### A table of density, Fermi velocity and lattice parameter a for crystals of space group P3m1

We start with 7 crystals of space group P3m1. Their density, Fermi velocity and lattice parameter a were calculated with r2SCAN+D3(BJ) in GPAW, and the table shows the results. Do not mistake the mean atomic mass for a computed property, because it comes straight from the formula of each crystal.

| crystal | density (g/cm³) | mean atomic mass (u) | mean Fermi velocity (×10⁵ m/s) | a (Å) |
|---|---|---|---|---|
| SnBiBr | 6.67 | 135.9 | 3.55 | 4.47 |
| PtTeSe | 9.98 | 133.9 | 5.13 | 3.90 |
| PtTeS | 9.50 | 118.2 | 4.61 | 3.82 |
| SnSbBr | 5.52 | 106.8 | 2.99 | 4.28 |
| GeTeSe | 6.09 | 93.1 | 5.70 | 3.68 |
| MgSiSb2 | 4.07 | 74.0 | 3.38 | 4.35 |
| TiSeS | 4.32 | 53.0 | 2.83 | 3.47 |

As a rule, though not without exceptions, the crystals whose Fermi velocity is higher also have a higher density. One exception is worth pointing out: GeTeSe has a higher Fermi velocity than PtTeS (5.70 ×10⁵ m/s against 4.61 ×10⁵ m/s), but its density is lower, 6.09 g/cm³ compared with 9.50 g/cm³.